Calculated density of states near the Fermi level and defect formation energy of nickel vacancies

With PBEsol in CP2K 2026.2, the density of states near the Fermi level and defect formation energy were calculated for 7 nickel vacancies, and the table collects the results.

| crystal | crystal structure | defect | DOS within 0.4 eV of the Fermi level (states/eV per atom) | defect formation energy (eV) |
|---|---|---|---|---|
| NiTe | NiAs type | Ni vacancy, cell of 31 atoms | 0.603 | -0.040 |
| NiRhAs | P4/nmm | Ni vacancy, cell of 23 atoms | 0.268 | 0.347 |
| Co3NiSi3Ge | R3 | Ni vacancy, cell of 31 atoms | 0.369 | 1.253 |
| Ni3Pd2PtSi3 | Amm2 | Ni vacancy (site 1 of 2), cell of 35 atoms | 0.254 | 1.301 |
| CoNiB2 | Amm2 | Ni vacancy, cell of 23 atoms | 0.501 | 2.011 |
| Ni3RuSi8 | Pm-3m | Ni vacancy, cell of 23 atoms | 0.254 | 2.417 |
| CoNi3Si8 | Pm-3m | Ni vacancy, cell of 23 atoms | 0.231 | 2.665 |

Crystals with a higher defect formation energy tend to have a lower density of states near the Fermi level. An exception is the Ni vacancy in CoNiB2: its defect formation energy is higher than that of the Ni vacancy in NiRhAs (2.011 eV against 0.347 eV), yet its density of states near the Fermi level is higher (0.501 states/eV per atom against 0.268 states/eV per atom). Of the crystals listed, the Ni vacancy in NiTe has the highest density of states near the Fermi level, at 0.603 states/eV per atom, and the Ni vacancy in CoNi3Si8 the lowest density of states near the Fermi level, at 0.231 states/eV per atom. Averaged over the 4 crystals that contain silicon, the density of states near the Fermi level is 0.277 states/eV per atom, against 0.457 states/eV per atom for the rest. Defect energies are given for neutral defects, with atoms exchanged with the pure elements.